We calculate the gap between filled and empty levels and substitution energy of 10 cadmium-doped crystals that contain oxygen with PBEsol, using the unnamed plane-wave code, and collect the results in the table below.

```
crystal	crystal structure	defect	gap between filled and empty levels (eV)	substitution energy (eV)
Pt2Bi2O7	Fd-3m	Cd-doped, cell of 44 atoms	0.000	-0.2
Cu2O	Pn-3m	Cd-doped, cell of 24 atoms	0.000	0.4
ZnMoO4	–	Cd-doped, sheet, cell of 36 atoms	2.957	0.7
ZnO	rock salt	Cd-doped, cell of 32 atoms	0.522	1.0
ZnGeO3	R3c	Cd-doped, cell of 40 atoms	1.549	1.1
CaGa2O4	spinel	Cd-doped, cell of 28 atoms	2.485	3.5
Mg3Zn2O5	I4/mmm	Cd-doped, cell of 50 atoms	1.999	4.0
Al3GaO6	R3	Cd-doped, cell of 40 atoms	0.000	4.6
Sc2AlInO6	R3	Cd-doped, cell of 40 atoms	0.000	6.8
PbTiO3	P4mm	Cd-doped, cell of 40 atoms	0.000	8.8
```

Across the table, gap between filled and empty levels and substitution energy vary without a clear pattern between them. On average, the gap between filled and empty levels comes to 1.757 eV for the 4 crystals that contain zinc and to 0.414 eV for the rest. The defect energies assume neutral defects and atoms exchanged with the pure elements.